Table of defect formation energy and maximum gap near the Fermi level: oxygen vacancies

The defect formation energy and maximum gap near the Fermi level below were calculated for 9 oxygen vacancies with PBE, using Quantum ESPRESSO 7.5.

\begin{tabular}{lrrrr}
\hline
crystal & crystal structure & defect & defect formation energy (eV) & max. gap near the Fermi level (eV) \\
\hline
Ga2SiO5 & Pnma & O vacancy (site 2 of 4), cell of 31 atoms & 4.27 & 3.088 \\
Na2CO3 & C2/m & O vacancy (site 1 of 2), cell of 35 atoms & 4.53 & 2.936 \\
HfTi3O8 & Pm & O vacancy (site 2 of 8), cell of 23 atoms & 6.16 & 2.571 \\
ZnBeO2 & P3m1 & O vacancy (next to 1 Be), cell of 35 atoms & 2.97 & 2.419 \\
V2O5 & Pnma & O vacancy (site 1 of 4), cell of 27 atoms & 2.14 & 1.768 \\
Li2O & antifluorite & O vacancy, cell of 47 atoms & 1.08 & 2.539 \\
NaLiI6O16 & P-4 & O vacancy (site 4 of 4), cell of 23 atoms & 1.69 & 1.195 \\
Ba2ZrTiO6 & P4mm & O vacancy (next to 2 Zr), cell of 29 atoms & 6.49 & 2.163 \\
Sc2O3 & C2/m & O vacancy (site 1 of 5), cell of 44 atoms & 0.32 & 2.590 \\
\hline
\end{tabular}

Maximum gap near the Fermi level ranges from 1.195 eV for the O vacancy in NaLiI6O16 to 3.088 eV for the O vacancy in Ga2SiO5. The defect formation energy does not follow the maximum gap near the Fermi level in any clear way. For the O vacancy in HfTi3O8 and the O vacancy in Sc2O3, maximum gap near the Fermi level is nearly equal (2.571 eV against 2.590 eV), while defect formation energy differs clearly (6.16 eV against 0.32 eV).